Point defects in crystals that contain potassium: distance to the site's neighbours and change in volume per atom

Here are distance to the site's neighbours and change in volume per atom of 11 point defects in crystals that contain potassium. Every number comes from a PBEsol calculation in SIESTA.

\begin{tabular}{lrrrr}
\hline
crystal & crystal structure & defect & mean distance to neighbours (Å) & change in volume (\%) \\
\hline
KLaSiS4 & P2\_1/m & Y-doped, cell of 28 atoms & 2.79 & -1.06 \\
KBi2 & cubic Laves & Y-doped, cell of 24 atoms & 3.90 & -0.87 \\
K2Ge2Pb2O7 & P-3 & Ba-doped, cell of 39 atoms & 2.69 & -1.81 \\
RbKNb2O6 & Amm2 & 16.7\% N & 2.00 & 21.42 \\
K2S & antifluorite & Bi-doped, cell of 24 atoms & 3.45 & 5.27 \\
KLiTe & P4/nmm & I-doped, −1\% biaxial strain in the (001) plane, cell of 24 atoms & 3.01 & 3.81 \\
KNbO3 & R3m & 14.3\% W & 1.94 & -1.62 \\
KGa2In2 & I4/mmm & 10\% Al & 2.80 & 0.31 \\
KBr & R-3m & 6.25\% Ba, −2.4\% biaxial strain in the (111) plane & 3.23 & 2.40 \\
KN3 & I4/mcm & 16.7\% O & 2.22 & 1.98 \\
KBrO3 & R3m & 25\% Ba & 2.90 & -4.84 \\
\hline
\end{tabular}

Knowing the change in volume per atom of a crystal here tells you little about its distance to the site's neighbours. Of all entries, RbKNb2O6 with 16.7% N has the largest change in volume per atom, at 21.42 %. KBrO3 with 25% Ba has the smallest, at -4.84 %.